Calculations with SevenNet-l3i5+D3(BJ), run in SevenNet, provide the mean nearest-neighbour distance and layer spacing of the 16 sheets that contain tungsten in the table below.

| crystal | form | mean nearest-neighbour distance (Å) | layer spacing (Å) |
|---|---|---|---|
| V2WMoO10 | 2 layers | 1.752 | 4.286 |
| WMo2S6 | 2 layers | 2.401 | 5.977 |
| WMo3S8 | 2 layers | 2.402 | 5.987 |
| W2MoS6 | 2 layers | 2.402 | 5.948 |
| WMoS4 | 3 layers | 2.404 | 6.051 |
| WS2 | turned 180°, S over S | 2.411 | 6.480 |
| W3MoSe2S6 | 2 layers | 2.427 | 6.043 |
| WMo2Se2S4 | 2 layers | 2.433 | 6.070 |
| WMo2Se3S3 | 2 layers | 2.448 | 6.097 |
| WMoSe2S2 | 2 layers | 2.452 | 6.199 |
| WSeS | 4 layers | 2.454 | 6.228 |
| W2Se3S | 2 layers | 2.478 | 6.374 |
| W4Se7S | 2 layers | 2.499 | 6.277 |
| WMoSe4 | 2 layers | 2.535 | 6.344 |
| WSe2 | 3 layers | 2.539 | 6.329 |
| WMoTeSe3 | 2 layers | 2.568 | 6.439 |

The mean nearest-neighbour distance ranges from 1.752 Å for V2WMoO10 to 2.568 Å for WMoTeSe3. When we move to crystals whose layer spacing is larger, the mean nearest-neighbour distance mostly becomes larger too. The tendency does not hold for WS2 and WSeS. Although WS2 has a larger layer spacing (6.480 Å against 6.228 Å), its mean nearest-neighbour distance is smaller than that of WSeS (2.411 Å against 2.454 Å).